## Crystals that contain germanium: maximum atomic spin moment and density of states near the Fermi level

This table holds calculated maximum atomic spin moment and density of states near the Fermi level for 9 crystals that contain germanium. The method was r2SCAN, run in VASP 6.6.1. Before these calculations, each crystal structure had been relaxed with PBEsol. The mean atomic mass is not a calculated result. It follows directly from the formula.

```
crystal   structure  mean atomic mass (u)  max. spin moment of an atom (μB)  DOS within 0.2 eV of the Fermi level (states/eV per atom)
CrHg2Ge2       Imm2                   120                               4.0                                                       0.29
GdTiGe       I4/mmm                    93                               7.0                                                       0.36
CoPdGe       P4/nmm                    79                               1.0                                                       0.60
Co3MoGe4         R3                    70                               1.0                                                       0.55
MnFeGe4        I422                    67                               2.3                                                       0.39
FeGePb         Ima2                   112                               2.4                                                       0.48
GdRu2Ge2     I4/mmm                   101                               6.8                                                       0.51
MnCoGe     P6_3/mmc                    62                               3.4                                                       0.55
FeGe         P6/mmm                    64                               2.2                                                       0.56
```

Split the table in two. The 3 crystals that contain cobalt have a mean maximum atomic spin moment of 1.8 μB. The others have a mean of 4.1 μB. Compare the maximum atomic spin moment with the density of states near the Fermi level. In most cases the crystal whose maximum atomic spin moment is larger has the lower density of states near the Fermi level. GdRu2Ge2 and MnFeGe4 break the pattern. With 6.8 μB against 2.3 μB, GdRu2Ge2 has the larger maximum atomic spin moment. Its density of states near the Fermi level of 0.51 states/eV per atom is higher than the 0.39 states/eV per atom of MnFeGe4.